Here we look at 7 crystals of space group R-3. Their volume per atom, formation energy and maximum atomic spin moment, given in the table, come from calculations with PBE+U carried out in VASP. The mean atomic mass is simply obtained from the formula of each crystal, not from the calculations.

\begin{tabular}{lrrrr}
\hline
crystal & volume per atom (Å³) & formation energy (eV/atom) & mean atomic mass (u) & max. spin moment of an atom (μB) \\
\hline
Rb6CoIr3O12 & 17.95 & -1.51 & 60.9 & 0.9 \\
CaNi2As2O8 & 11.99 & -1.87 & 33.5 & 1.8 \\
Mn3FeO7 & 11.64 & -1.78 & 30.2 & 4.2 \\
SrVB2O6 & 11.53 & -2.92 & 25.6 & 1.0 \\
Cr3CoO7 & 11.41 & -1.84 & 29.7 & 2.8 \\
Mn4Fe3PbO12 & 10.76 & -1.70 & 39.3 & 4.3 \\
KV4Co3O12 & 10.38 & -2.02 & 30.6 & 2.7 \\
\hline
\end{tabular}

The formation energy ranges from -2.92 eV/atom for SrVB2O6 up to -1.51 eV/atom for Rb6CoIr3O12. If we order the crystals by mean atomic mass, the formation energy mostly increases along the list, so a higher mean atomic mass tends to come with a higher formation energy. CaNi2As2O8 and Mn3FeO7 go against this tendency. CaNi2As2O8 has the higher mean atomic mass (33.5 u against 30.2 u), yet its formation energy is lower: -1.87 eV/atom against -1.78 eV/atom.